# The effective electron mass, formation energy and volume per atom of crystals that contain gallium

The following table holds the effective electron mass, formation energy and volume per atom of 10 crystals that contain gallium. Each value was obtained from an LDA calculation in SIESTA.

```
crystal               electron mass (mₑ)  formation energy (eV/atom)  volume per atom (Å³)
LiGaSe2 (Pna2_1)                   0.236                     −0.9189                 22.47
BeAlGaO4 (P2_1/m)                  0.421                     −2.7785                 10.52
AlGaPbO4 (Cc)                      1.047                     −2.3236                 14.05
Mg2Al3GaO8 (R-3m)                  0.376                     −3.2719                  9.58
GaAlN2 (Cm)                        0.261                     −1.4637                 10.70
Al2Ga2In4Se5S3 (Pm)                0.122                     −0.6397                 25.00
Ga3InSe2S2 (P3m1)                  0.116                     −0.6484                 23.09
Sr3Ga2Cl2O5 (I4/mmm)               0.349                     −2.8472                 14.57
Al3Ga2AsP4 (R3m)                   0.331                     −0.4940                 20.57
LiGaNCl (R3m)                      0.262                     −1.2715                 12.62
```

The effective electron mass ranges from 0.116 mₑ for Ga3InSe2S2 to 1.047 mₑ for AlGaPbO4. On the whole, the crystals with the larger effective electron mass are those with the smaller volume per atom. The tendency does not hold for Sr3Ga2Cl2O5 and GaAlN2. Although the effective electron mass is larger for Sr3Ga2Cl2O5, at 0.349 mₑ compared with 0.261 mₑ, its volume per atom of 14.57 Å³ is larger than the 10.70 Å³ of GaAlN2. The tendency also fails for AlGaPbO4 and Mg2Al3GaO8. The effective electron mass is larger for AlGaPbO4 (1.047 mₑ) than for Mg2Al3GaO8 (0.376 mₑ). The volume per atom, by contrast, is larger for AlGaPbO4 (14.05 Å³) than for Mg2Al3GaO8 (9.58 Å³). A mean effective electron mass of 0.548 mₑ holds for the 4 crystals that contain oxygen. The rest have a mean of 0.221 mₑ.

Volumes calculated with LDA are usually slightly smaller than measured ones. As a result, the densities are slightly too high.